The volume per atom, maximum atomic spin moment and density of 9 crystals of space group C2/c were computed at the r2SCAN level with VASP. The table below collects the results. The column for mean atomic mass was derived from the chemical formula, not calculated.

\begin{tabular}{lrrrr}
\hline
crystal & volume per atom (Å³) & max. spin moment of an atom (μB) & mean atomic mass (u) & density (g/cm³) \\
\hline
Mn2CrO4 & 10.85 & 4.369 & 32.27 & 4.94 \\
Sr2MnO3 & 15.64 & 4.275 & 46.36 & 4.92 \\
FeSbO2F2 & 13.11 & 4.162 & 41.27 & 5.23 \\
CaFeSi2O6 & 11.23 & 3.681 & 24.81 & 3.67 \\
FeH2SO5 & 10.03 & 3.677 & 18.88 & 3.12 \\
CaCoSi2O6 & 10.99 & 2.707 & 25.12 & 3.79 \\
CoPd3 & 14.30 & 2.283 & 94.55 & 10.98 \\
MgVF5 & 12.20 & 1.872 & 24.32 & 3.31 \\
NbVO4 & 10.10 & 1.766 & 34.64 & 5.70 \\
\hline
\end{tabular}

- Crystals with a higher mean atomic mass mostly had a higher density as well.
- One exception was Sr2MnO3: its mean atomic mass was higher than that of NbVO4 (46.36 u against 34.64 u), yet its density was lower (4.92 g/cm³ against 5.70 g/cm³).
- For Sr2MnO3 the atoms were heavier on average than for NbVO4, but they took up more room (15.64 Å³ against 10.10 Å³), and this made Sr2MnO3 the less dense one.
- Of all entries, the density of CoPd3 was highest (10.98 g/cm³), and that of FeH2SO5 was lowest (3.12 g/cm³).